### Calculated formation energy, volume per atom and density across crystals of space group Pmma

For 9 crystals of space group Pmma, we calculated formation energy, volume per atom and density with SevenNet-0 as implemented in SevenNet, and the results are collected below. The formula alone gives the mean atomic mass, so that column does not depend on the calculations.

| crystal | formation energy (eV/atom) | volume per atom (Å³) | density (g/cm³) | mean atomic mass (u) |
|---|---|---|---|---|
| SnSiO4 | -1.995 | 22.66 | 2.6 | 35.13 |
| AlCuPd2 | -0.579 | 14.02 | 9.0 | 75.84 |
| ZnCdSnO4 | -1.448 | 13.41 | 6.4 | 51.50 |
| ZrTiO4 | -3.200 | 13.33 | 4.2 | 33.85 |
| KNaNb2O6 | -2.446 | 13.12 | 4.4 | 34.39 |
| CoW | -0.032 | 13.05 | 15.4 | 121.39 |
| Sc2TaNbO8 | -3.101 | 12.29 | 5.5 | 40.98 |
| CaHfAl2O6 | -3.139 | 10.07 | 6.1 | 36.85 |
| LuScAl2O6 | -3.285 | 9.97 | 6.2 | 36.99 |

If you compare crystals two at a time, the one with the higher mean atomic mass mostly also has the higher formation energy. The tendency does not hold for LuScAl2O6 compared with KNaNb2O6. Although the mean atomic mass of LuScAl2O6 is higher, at 36.99 u against 34.39 u, its formation energy of -3.285 eV/atom is lower than the -2.446 eV/atom of KNaNb2O6. Of all entries, CoW has the highest formation energy, at -0.032 eV/atom, and LuScAl2O6 the lowest, at -3.285 eV/atom.